### Calculated band gaps of crystals of space group R3c

Calculations with G0W0@PBE in VASP 6.6.1 give the band gaps of the 9 crystals of space group R3c listed in the table below. A word on the structures: they were relaxed with PBEsol before the calculations reported here. The mean atomic mass needs no calculation of this kind, since the formula determines it.

| crystal | band gap (eV) | mean atomic mass (u) |
|---|---|---|
| MgSiO3 | 8.22 | 20 |
| TiZnO3 | 4.65 | 32 |
| ScGaO3 | 5.63 | 33 |
| ScInO3 | 4.22 | 42 |
| NaNbS3 | 1.36 | 42 |
| GaInO3 | 3.12 | 47 |
| MgPbO3 | 1.76 | 56 |
| GaInS3 | 1.06 | 56 |
| ScBiO3 | 4.05 | 60 |

Crystals with a higher mean atomic mass tend to have a smaller band gap, though the rule is not without exceptions. Compare ScBiO3 with NaNbS3. The mean atomic mass is 60 u for ScBiO3 and 42 u for NaNbS3, so that of ScBiO3 is higher. Even so, the band gap of ScBiO3, 4.05 eV, is larger than that of NaNbS3, 1.36 eV. Of all the crystals in the table, MgSiO3 has the largest band gap, 8.22 eV, and GaInS3 the smallest, 1.06 eV.